**Calculated lattice parameter a, Poisson's ratio and elastic constant C12 for crystals of space group F-43m that contain ruthenium**

The workflow computed lattice parameter a, Poisson's ratio and elastic constant C12 for 6 crystals of space group F-43m that contain ruthenium. It used PET-OMat-S as the method and UPET as the program. The results are collected in the following table. The mean atomic mass is not a calculated result. It follows directly from the chemical formula.

```
crystal	a (Å)	Poisson's ratio	mean atomic mass (u)	C12 (GPa)
AlNiRhRu	5.9404	0.322	72.4	179
AlCoNiRu	5.8219	0.346	61.4	174
AlAgPtRu	6.2348	0.384	107.8	163
AlAgRhRu	6.1827	0.370	84.7	161
MnGaPtRu	6.1000	0.314	105.2	152
AlGaRu4O8	8.5132	0.420	44.9	137
```

The data show an inverse tendency. A larger lattice parameter a generally comes with a lower elastic constant C12. The tendency does not hold for every pair. For AlAgPtRu, the lattice parameter a is larger than for MnGaPtRu (6.2348 Å and 6.1000 Å), but the elastic constant C12 is higher (163 GPa and 152 GPa). The highest elastic constant C12 in the table is that of AlNiRhRu, 179 GPa. The lowest is that of AlGaRu4O8, 137 GPa.